Crystals of two elements: calculated density and volume per atom

Below are 11 crystals of two elements. Their density and volume per atom come from PBE+D3(BJ) calculations carried out in GPAW. The formula alone fixes the mean atomic mass, so this column is not a calculated result.

| crystal | density (g/cm³) | volume per atom (Å³) | mean atomic mass (u) |
|---|---|---|---|
| AgI (CsCl type) | 7.2 | 26.9 | 117.4 |
| Ga2Te3 (R-3m) | 6.7 | 25.7 | 104.4 |
| CuTe (Pmmn) | 7.5 | 21.2 | 95.6 |
| ZrSe2 (P2_1/c) | 6.2 | 22.4 | 83.1 |
| WO2 (R3m) | 10.4 | 11.5 | 71.9 |
| CuBr (zinc blende) | 5.3 | 22.5 | 71.7 |
| PdS2 (Pa-3) | 5.6 | 17.0 | 56.8 |
| Al2Cd (I4/mmm) | 5.1 | 18.0 | 55.5 |
| MoN (NiAs type) | 9.3 | 9.8 | 55.0 |
| SrO (rock salt) | 5.0 | 17.2 | 51.8 |
| BeCl2 (CdI2 type) | 2.6 | 17.1 | 26.6 |

Among these crystals, MoN has the smallest volume per atom, 9.8 Å³, while that of AgI is largest, 26.9 Å³. The mean atomic mass and the volume per atom tend to rise together: a higher mean atomic mass usually means a larger volume per atom. For WO2 and Al2Cd, the mean atomic mass is 71.9 u and 55.5 u, and the volume per atom is 11.5 Å³ and 18.0 Å³. Here the crystal with the higher mean atomic mass has the smaller volume per atom, against the tendency. CuTe and CuBr also do not follow the rule. Judged by mean atomic mass, CuTe ranks above CuBr (95.6 u against 71.7 u), whereas its volume per atom is smaller than that of CuBr, at 21.2 Å³ compared with 22.5 Å³. With mean atomic masses of 71.9 u and 71.7 u, WO2 and CuBr are almost equal in this respect. Their volumes per atom, 11.5 Å³ and 22.5 Å³, are not.